The table below lists the mean nearest-neighbour distance and surface energy of 10 films with (11-20) faces, and every value in it was calculated with SevenNet-l3i5 in SevenNet 0.13.0.

```
crystal          crystal structure    film  mean nearest-neighbour distance (Å)  surface energy (J/m²)
CoIr(11-20)                   R-3m   5.3 Å                               2.4316                   3.48
NbWMo(11-20)                  P3m1   9.0 Å                               2.6959                   2.54
Al3NiPt(11-20)                P3m1   8.3 Å                               2.4879                   1.39
ScAlO3(11-20)                  R3c   5.1 Å                               1.8963                   1.33
CrSb(11-20)              NiAs type   8.0 Å                               2.6848                   1.09
PbSb2O6(11-20)               P-31m   5.4 Å                               1.9905                   0.78
Al2AsP(11-20)                 P3m1   6.0 Å                               2.3758                   0.77
Si3Ge2C(11-20)                P3m1   5.5 Å                               2.1403                   0.52
ZnHgSe2(11-20)                P3m1   4.1 Å                               2.4616                   0.11
K2Ba3Sr3(11-20)                R3m  10.6 Å                               4.0703                   0.06
```

Of all the crystals listed, CoIr(11-20) has the highest surface energy (3.48 J/m²) and K2Ba3Sr3(11-20) the lowest (0.06 J/m²). For these crystals, the surface energy varies without any clear link to the mean nearest-neighbour distance.